A look at minimum optical phonon frequency and maximum zone-centre phonon frequency without LO shift in crystals of space group Cmm2 that contain molybdenum

Here are 9 crystals of space group Cmm2 that contain molybdenum, with their minimum optical phonon frequency and maximum zone-centre phonon frequency without LO shift as calculated with PET-OMAD-S using UPET. The mean atomic mass is not a result of the calculations. It follows directly from the chemical formula.

```
crystal    min. optical phonon at Γ (cm⁻¹)  max. phonon at Γ, no LO shift (cm⁻¹)  mean atomic mass (u)
TaW2Mo                                88.2                                   227                161.15
ReMo                                 −28.3                                   237                141.08
TaWMo2                                97.7                                   243                139.17
Ta3NbWMo3                             38.9                                   223                138.43
TaNbMo2                               88.4                                   236                116.44
Hf2WMoSi8                             86.8                                   367                 71.79
Nb2WMoSi8                            120.9                                   385                 57.52
V2WMoSi8                             132.8                                   425                 50.53
Nb2MoO8                             −272.3                                   920                 37.25
```

By and large, the higher the maximum zone-centre phonon frequency without LO shift, the lower the mean atomic mass. The tendency has exceptions, among them ReMo and Ta3NbWMo3. Although the maximum zone-centre phonon frequency without LO shift of ReMo is higher, at 237 cm⁻¹ against 223 cm⁻¹, its mean atomic mass is higher: 141.08 u against 138.43 u. On average, the maximum zone-centre phonon frequency without LO shift comes to 232 cm⁻¹ for the 4 crystals that contain tantalum, and to 467 cm⁻¹ for the rest. Looking at maximum zone-centre phonon frequency without LO shift alone, Nb2MoO8 leads with 920 cm⁻¹, and Ta3NbWMo3 trails with 223 cm⁻¹. Among the phonon frequencies listed, negative values mark imaginary frequencies, and those indicate that the structure is not stable in its present form.